**Point defects in crystals that contain sulfur compared by distance to the site's neighbours and change in volume per atom**

For 8 point defects in crystals that contain sulfur, the following table gives the distance to the site's neighbours and change in volume per atom as calculated with PBE in VASP 6.6.1.

```json
[
  {"crystal": "AlGaCu2S4", "crystal structure": "I-4", "defect": "Si-doped, cell of 32 atoms", "mean distance to neighbours (Å)": 2.3056, "change in volume (%)": 0.61},
  {"crystal": "ZnS", "crystal structure": "wurtzite", "defect": "Al-doped, cell of 36 atoms", "mean distance to neighbours (Å)": 2.3090, "change in volume (%)": 1.51},
  {"crystal": "PdS", "crystal structure": "P4_2/m", "defect": "6.25% Au", "mean distance to neighbours (Å)": 2.3958, "change in volume (%)": 0.75},
  {"crystal": "Hg6TeSe2S3", "crystal structure": "P3m1", "defect": "16.7% P", "mean distance to neighbours (Å)": 2.5561, "change in volume (%)": -0.47},
  {"crystal": "Cu2SnS3", "crystal structure": "Cc", "defect": "8.33% Hg", "mean distance to neighbours (Å)": 2.5917, "change in volume (%)": 2.98},
  {"crystal": "SnPb4SeS4", "crystal structure": "R3m", "defect": "8.33% Sb", "mean distance to neighbours (Å)": 2.8921, "change in volume (%)": -0.66},
  {"crystal": "MoSn3S8", "crystal structure": "R-3m", "defect": "6.25% Br", "mean distance to neighbours (Å)": 2.9647, "change in volume (%)": 2.81},
  {"crystal": "Pb4SeS3", "crystal structure": "I4/mmm", "defect": "Cl-doped, cell of 32 atoms", "mean distance to neighbours (Å)": 3.1250, "change in volume (%)": 0.06}
]
```

Sorting by distance to the site's neighbours leaves the change in volume per atom scattered without a clear pattern. No crystal here goes above the change in volume per atom of Cu2SnS3 with 8.33% Hg, which is 2.98 %, or below that of SnPb4SeS4 with 8.33% Sb, which is -0.66 %.